For 10 arsenic-doped crystals, the substitution energy and density of states near the Fermi level were calculated with r2SCAN, using the unnamed plane-wave code, and are given in the following table.

```
crystal     crystal structure                      defect  substitution energy (eV)  DOS within 0.4 eV of the Fermi level (states/eV per atom)
Pd3P                     Pnma  As-doped, cell of 32 atoms                       0.7                                                      0.352
Hf2Ni2Si3                Cmcm  As-doped, cell of 28 atoms                       0.8                                                      0.396
Ta2W2Si7Ge                 Cm  As-doped, cell of 48 atoms                      −0.2                                                      0.219
Ge7Pb                    Pmm2  As-doped, cell of 32 atoms                       0.2                                                      0.126
Ru                        hcp  As-doped, cell of 36 atoms                       0.8                                                      0.816
HfTi3Si8                 C222  As-doped, cell of 36 atoms                      −0.1                                                      0.322
NiPdGe                 P4/nmm  As-doped, cell of 24 atoms                       0.4                                                      0.308
NbReSi                  P-62m  As-doped, cell of 27 atoms                       1.2                                                      0.444
Ag5HgSn2                   Pm  As-doped, cell of 32 atoms                       0.3                                                      0.260
In                     I4/mmm  As-doped, cell of 32 atoms                       0.4                                                      0.403
```

With respect to the substitution energy, the extremes are As-doped NbReSi at 1.2 eV and As-doped Ta2W2Si7Ge at −0.2 eV. A higher substitution energy goes, as a rule, with a higher density of states near the Fermi level. The tendency does not hold for As-doped Ag5HgSn2 and As-doped HfTi3Si8. With a substitution energy of 0.3 eV, As-doped Ag5HgSn2 exceeds As-doped HfTi3Si8 (−0.1 eV), but the density of states near the Fermi level of As-doped Ag5HgSn2, 0.260 states/eV per atom, is lower than that of As-doped HfTi3Si8, 0.322 states/eV per atom. Averaged over the 3 crystals that contain germanium, the substitution energy is 0.1 eV, compared with 0.6 eV for the others. All defects considered are neutral. Their energies are given for exchange of atoms with the pure elements.